For 16 crystals that contain copper we computed the formation energy, volume per atom and net spin moment per atom with PBE in VASP, and the results are collected in the table.

| crystal | formation energy (eV/atom) | volume per atom (Å³) | net moment per atom (μB) |
|---|---|---|---|
| Y2Mn3CuGe4 (Pmm2) | -0.465 | 17.11 | 0.0 |
| MnInCu4 (P6_3mc) | 0.052 | 14.22 | 0.7 |
| Mn3Cu2MoC (Fd-3m) | 0.338 | 11.90 | 0.9 |
| Mn2GaCu3 (P6_3/mmc) | 0.004 | 13.41 | 0.0 |
| Al2CoCu (P4mm) | -0.225 | 13.05 | 0.1 |
| Co5Cu (P-6m2) | 0.044 | 11.02 | 1.3 |
| Co2Cu2Pt (R3m) | 0.099 | 12.60 | 0.7 |
| Ni5Cu (Cm) | 0.041 | 11.08 | 0.5 |
| VInCu4 (P6_3mc) | 0.099 | 14.17 | 0.4 |
| Co2NiCu (I4/mmm) | 0.105 | 11.17 | 1.0 |
| Co3Cu2Si (P4_332) | 0.013 | 11.86 | 0.6 |
| LaMg2NiCu8 (P6_3/mmc) | -0.181 | 15.05 | 0.0 |
| Fe5Cu3 (I4/mmm) | 0.139 | 11.87 | 1.6 |
| NiCu2Pd3B (Fd-3m) | -0.145 | 12.54 | 0.0 |
| Co2Cu (CdI2 type) | 0.072 | 11.25 | 1.1 |
| MgCuF4 (Cmmm) | -2.495 | 11.57 | 0.2 |

The formation energy spans the range from -2.495 eV/atom for MgCuF4 to 0.338 eV/atom for Mn3Cu2MoC. If you compare two crystals from the table, the one with the higher formation energy usually also has the larger net spin moment per atom.

An example that breaks the trend is Mn2GaCu3, which has a higher formation energy than MgCuF4 (0.004 eV/atom and -2.495 eV/atom) but a net spin moment per atom that is smaller (0.0 μB and 0.2 μB). Likewise, Co2Cu2Pt has a higher formation energy than Co5Cu (0.099 eV/atom and 0.044 eV/atom), whereas its net spin moment per atom, 0.7 μB, is smaller than the 1.3 μB of Co5Cu.